I ran vdW-DF-cx calculations in SIESTA for 12 crystals of space group Imma and collected their lattice parameter b and volume per atom in the table below.

```json
[
  {"crystal": "ZnAlGaO4", "b (Å)": 5.8899, "volume per atom (Å³)": 10.16},
  {"crystal": "CrFe2O4", "b (Å)": 5.9432, "volume per atom (Å³)": 10.17},
  {"crystal": "MgAlGaO4", "b (Å)": 5.9095, "volume per atom (Å³)": 10.26},
  {"crystal": "LaGaO3", "b (Å)": 7.7782, "volume per atom (Å³)": 11.91},
  {"crystal": "SrZrO3", "b (Å)": 8.1752, "volume per atom (Å³)": 13.91},
  {"crystal": "WMoO6", "b (Å)": 7.5224, "volume per atom (Å³)": 14.09},
  {"crystal": "CrWO6", "b (Å)": 7.1755, "volume per atom (Å³)": 14.27},
  {"crystal": "BaZrO3", "b (Å)": 8.4006, "volume per atom (Å³)": 14.83},
  {"crystal": "Bi2BrClO2", "b (Å)": 5.5836, "volume per atom (Å³)": 19.52},
  {"crystal": "K2Li2SeS", "b (Å)": 6.2469, "volume per atom (Å³)": 23.04},
  {"crystal": "LaYI2O2", "b (Å)": 5.7137, "volume per atom (Å³)": 24.58},
  {"crystal": "KPbBi", "b (Å)": 6.8462, "volume per atom (Å³)": 35.65}
]
```

Of all entries, KPbBi comes out with the largest volume per atom (35.65 Å³). The smallest volume per atom is that of ZnAlGaO4, at 10.16 Å³. Set side by side, the lattice parameters b and volumes per atom of these crystals show no clear pattern. Mean volume per atom: 10.78 Å³ for the 3 crystals that contain gallium, 18.90 Å³ for the others.